Below you find the Poisson's ratio, elastic constant C33, bulk modulus and Debye temperature of 12 crystals that contain titanium. None of these values were measured. They were calculated with MACE-MPA-0 in MACE.

| crystal | Poisson's ratio | C33 (GPa) | bulk modulus (GPa) | elastic Debye temperature (K) |
|---|---|---|---|---|
| TiNiGe (P4/nmm) | 0.339 | 188.77 | 145.20 | 378 |
| Ti2Cr2AlN3 (P6_3mc) | 0.263 | 356.64 | 191.12 | 679 |
| TiCdN2 (I-42d) | 0.350 | 172.83 | 140.87 | 404 |
| SrTiO3 (R3m) | 0.289 | 237.04 | 129.76 | 516 |
| La2TiGaO6 (P4/mmm) | 0.308 | 292.39 | 194.69 | 517 |
| TiNb3Co8 (P-4m2) | 0.358 | 296.69 | 217.26 | 401 |
| TiIr2Mo5 (P-4m2) | 0.372 | 314.26 | 237.06 | 313 |
| ZrHfTi2N4 (P4mm) | 0.284 | 469.06 | 260.23 | 606 |
| TiAl10W (P312) | 0.278 | 253.29 | 128.97 | 516 |
| Ti2MnAl2FePt2 (P-4m2) | 0.339 | 194.23 | 168.19 | 347 |
| TiCoSi2Ge2 (R3m) | 0.288 | 228.13 | 115.05 | 428 |
| ZrHfTiSe6 (P3m1) | 0.299 | 124.67 | 85.05 | 288 |

There is a tendency in the table. Crystals with a higher Debye temperature generally show a lower Poisson's ratio. It holds for most crystals, but not necessarily for all. The trend has exceptions, and TiCdN2 and ZrHfTiSe6 are one example. TiCdN2 has a higher Debye temperature than ZrHfTiSe6 (404 K versus 288 K). Still, the Poisson's ratio of TiCdN2 is higher (0.350 versus 0.299). Which crystal has the highest Poisson's ratio? The answer is TiIr2Mo5, with 0.372. The lowest Poisson's ratio is found for Ti2Cr2AlN3, with 0.263.